Listed below are 12 crystals of space group I4/mmm with their mean nearest-neighbour distance and formation energy, as calculated with SevenNet-0 in SevenNet 0.13.0. Unlike the other columns, the mean atomic mass needs no calculation. The formula gives it.

| crystal | mean atomic mass (u) | mean nearest-neighbour distance (Å) | formation energy (eV/atom) |
|---|---|---|---|
| Zr2N2O | 45.29 | 2.0637 | -2.03 |
| Hf2TaC3 | 95.66 | 2.2716 | -0.91 |
| Ti2Ag | 67.87 | 2.8420 | -0.13 |
| Ca4As2O | 46.59 | 2.5768 | -1.74 |
| Hf2Ag | 154.95 | 3.0287 | -0.13 |
| Sc2BC2 | 24.95 | 1.7851 | -0.65 |
| Zr2Ag | 96.77 | 3.0490 | -0.10 |
| SrPd2As2 | 90.06 | 2.7391 | -0.79 |
| Ni2PdPt | 104.72 | 2.6278 | -0.05 |
| Ta2CuIr | 154.42 | 2.7796 | -0.19 |
| LaCo2P2 | 63.74 | 2.4014 | -1.03 |
| NbGe2 | 79.39 | 2.8107 | -0.26 |

Which crystal has the largest mean nearest-neighbour distance? It is Zr2Ag, at 3.0490 Å. The smallest belongs to Sc2BC2, at 1.7851 Å. Now compare mean nearest-neighbour distance and formation energy. Crystals with a larger mean nearest-neighbour distance mostly have a higher formation energy as well. This is a tendency, not a strict rule. The trend does not hold for every pair. Compare Ca4As2O with Sc2BC2. The mean nearest-neighbour distance of Ca4As2O is 2.5768 Å, that of Sc2BC2 is 1.7851 Å. But the formation energy of Ca4As2O is lower, at -1.74 eV/atom against -0.65 eV/atom. The values Ti2Ag 2.8420 Å, Zr2Ag 3.0490 Å, Hf2Ag 3.0287 Å come from one group of the periodic table. Only one element changes. Here the mean nearest-neighbour distance shows no steady trend.